The values of distance to the site's neighbours, substitution energy and change in volume per atom in this table are calculated, not measured. They come from SevenNet-0 runs in SevenNet for 11 gallium-doped crystals that contain nickel.

| crystal | crystal structure | defect | mean distance to neighbours (Å) | substitution energy (eV) | change in volume (%) |
|---|---|---|---|---|---|
| Al3NiPt | P3m1 | Ga-doped, cell of 30 atoms | 2.7903 | 1.395 | 2.49 |
| Co2NiSi6 | P-3m1 | Ga-doped, cell of 36 atoms | 2.3754 | 0.124 | 0.34 |
| FeNi3 | I4/mmm | Ga-doped, cell of 32 atoms | 2.5192 | −0.677 | 0.42 |
| HfCoNiSi2 | C2/m | Ga-doped, cell of 30 atoms | 2.3266 | 1.124 | 0.63 |
| MnAl2Ni3 | P4/mmm | Ga-doped, cell of 24 atoms | 2.6359 | 1.528 | 3.48 |
| Fe4CoNi2Pt | P4/mmm | Ga-doped, cell of 32 atoms | 2.6618 | −0.586 | 0.66 |
| V6FeNi | Pm-3 | Ga-doped, cell of 32 atoms | 2.6693 | 0.191 | 1.60 |
| Al4Ni3Pt | P4/mmm | Ga-doped, cell of 32 atoms | 2.6446 | 1.443 | 3.50 |
| FeCo2Ni | P4/mmm | Ga-doped, cell of 32 atoms | 2.5250 | −0.180 | 1.47 |
| NiPtSiGe | Pm | Ga-doped, cell of 32 atoms | 2.7241 | 1.414 | 0.70 |
| HfNi2Si2 | I4/mmm | Ga-doped, cell of 25 atoms | 2.3531 | 0.945 | 0.89 |

The substitution energy ranges from −0.677 eV for Ga-doped FeNi3 to 1.528 eV for Ga-doped MnAl2Ni3. Sorting by change in volume per atom roughly sorts by substitution energy in the same direction. The match is not exact. Ga-doped FeCo2Ni has a larger change in volume per atom than Ga-doped HfCoNiSi2, at 1.47 % against 0.63 %. Yet its substitution energy is lower, at −0.180 eV against 1.124 eV. Ga-doped V6FeNi and Ga-doped NiPtSiGe form a further exception. Ga-doped V6FeNi has the larger change in volume per atom, 1.60 % against 0.70 %, yet its substitution energy is lower, 0.191 eV against 1.414 eV.